This entry recorded the Young's modulus, Poisson's ratio and effective electron mass of 6 crystals that contain aluminium. All values were calculated at the SG4 level with VASP.

```
crystal              Young's modulus (GPa)  Poisson's ratio  electron mass (mₑ)
AlAgTe2 (P-4m2)                         41            0.363                 0.1
Al4GaSb2As3 (I-4m2)                     86            0.279                 0.1
Al4GaAs3N2 (I-4m2)                     128            0.297                 0.2
AlIn3O4 (Amm2)                          63            0.390                 0.2
Mg2AlGa3O8 (R-3m)                      213            0.302                 0.3
Mg2Al3GaO8 (R-3m)                      240            0.288                 0.3
```

- The crystals with the higher Young's modulus generally also had the larger effective electron mass.
- Not every crystal followed this tendency. Al4GaSb2As3, with a Young's modulus of 86 GPa, had a higher Young's modulus than AlIn3O4 (63 GPa), yet its effective electron mass of 0.1 mₑ was smaller than the 0.2 mₑ of AlIn3O4.
- Taken separately, the 3 crystals that contain oxygen averaged 172 GPa in Young's modulus, while the others averaged 85 GPa.
- Mg2Al3GaO8 showed the highest Young's modulus in the table (240 GPa), while the lowest Young's modulus, 41 GPa, was found for AlAgTe2.